### Table of distance to the site's neighbours and change in volume per atom for point defects in crystals that contain iron

For each of 9 point defects in crystals that contain iron the table gives distance to the site's neighbours and change in volume per atom from MEAM calculations run in LAMMPS.

| crystal | crystal structure | defect | mean distance to neighbours (Å) | change in volume (%) |
|---|---|---|---|---|
| FeCo | CsCl type | Mn-doped, cell of 32 atoms | 2.4501 | -0.206 |
| MnFe3 | Cmmm | 25% Co | 2.4800 | -0.872 |
| Fe | R-3m | 3.12% Co, +4.5% biaxial strain in the (111) plane | 2.4891 | -0.072 |
| FeNi3 | Cu3Au type | Co-doped, cell of 32 atoms | 2.4920 | -0.198 |
| FeNi | P4/mmm | Co-doped, cell of 32 atoms | 2.5114 | -0.216 |
| Fe2Ni3 | R-3m | 8.33% Mn | 2.5122 | 0.634 |
| MnFe3Ni12 | P4/mmm | 8.33% Co | 2.5164 | -0.063 |
| Fe2CoNi2 | Cm | 7.14% Mn | 2.5312 | 0.055 |
| Fe3Ni2 | P4/mmm | 12.5% Co | 2.5435 | -0.068 |

On the whole, the change in volume per atom is larger for crystals whose distance to the site's neighbours is larger. The tendency fails for Fe3Ni2 with 12.5% Co compared with Fe2Ni3 with 8.33% Mn. Its distance to the site's neighbours is larger (2.5435 Å against 2.5122 Å), but its change in volume per atom is smaller (-0.068 % against 0.634 %). Of all entries, Fe2Ni3 with 8.33% Mn reaches the largest change in volume per atom, 0.634 %, while MnFe3 with 25% Co has the smallest change in volume per atom, -0.872 %.